### Isotopically pure lattice thermal conductivity at 300 K, mean nearest-neighbour distance and lattice parameter c for crystals of space group P4/nmm

For this exercise, 7 crystals of space group P4/nmm were calculated with PET-OMat-S+D3(BJ) in UPET, and the table gives their isotopically pure lattice thermal conductivity at 300 K, mean nearest-neighbour distance and lattice parameter c.

| crystal | lattice thermal conductivity at 300 K, single isotopes (W/(m K)) | mean nearest-neighbour distance (Å) | c (Å) |
|---|---|---|---|
| CsCdP | 2.15 | 3.00 | 8.47 |
| KCdP | 2.70 | 2.92 | 7.64 |
| RbCdP | 2.80 | 2.96 | 7.97 |
| RbMgSb | 3.37 | 3.17 | 8.42 |
| KMgSb | 3.82 | 3.13 | 8.12 |
| KLiSe | 4.63 | 2.83 | 7.12 |
| LaSF | 5.05 | 2.69 | 6.97 |

If we order the crystals by lattice parameter c, the isotopically pure lattice thermal conductivity at 300 K mostly falls along the list. A case that runs against it is RbMgSb, whose lattice parameter c of 8.42 Å exceeds the 7.64 Å of KCdP, while its isotopically pure lattice thermal conductivity at 300 K of 3.37 W/(m K) is higher than the value for KCdP, 2.70 W/(m K). Going down the group, the isotopically pure lattice thermal conductivity at 300 K does not change in one direction only: KCdP 2.70 W/(m K), RbCdP 2.80 W/(m K), CsCdP 2.15 W/(m K).